# Calculated Young's modulus and transverse speed of sound of crystals of space group I4/mmm

Below are 14 crystals of space group I4/mmm with their Young's modulus and transverse speed of sound, each calculated with MACE-MPA-0 using MACE 0.3.16.

```
crystal,Young's modulus (GPa),transverse speed of sound (km/s)
TaMo2,303.7,3.00
Fe3Co2,272.8,3.62
MnCo2Ni4Pt,263.8,3.13
Mg4ZnO5,247.6,4.94
TaNb4N5,219.0,2.91
MnFe2,164.3,2.83
Fe5Cu3,153.4,2.65
Ta8Pd,143.4,1.80
V7Ni,141.3,2.78
Ce2CoO4,127.0,2.56
Sc2TeO2,99.5,2.74
SnPb4Se2S3,58.0,1.78
Pb4TeSe2S,52.7,1.63
SrGe4,25.6,1.30
```

Mg4ZnO5 shows the highest transverse speed of sound in the table, at 4.94 km/s, while SrGe4 shows the lowest transverse speed of sound, at 1.30 km/s. A higher Young's modulus generally goes along with a higher transverse speed of sound in this table, although the trend is not strict. TaMo2 runs against this trend. Its Young's modulus is higher than that of Mg4ZnO5 (303.7 GPa against 247.6 GPa), yet its transverse speed of sound is lower (3.00 km/s against 4.94 km/s). Averaged over the 3 crystals that contain oxygen, the transverse speed of sound is 3.41 km/s. The remaining crystals average 2.49 km/s.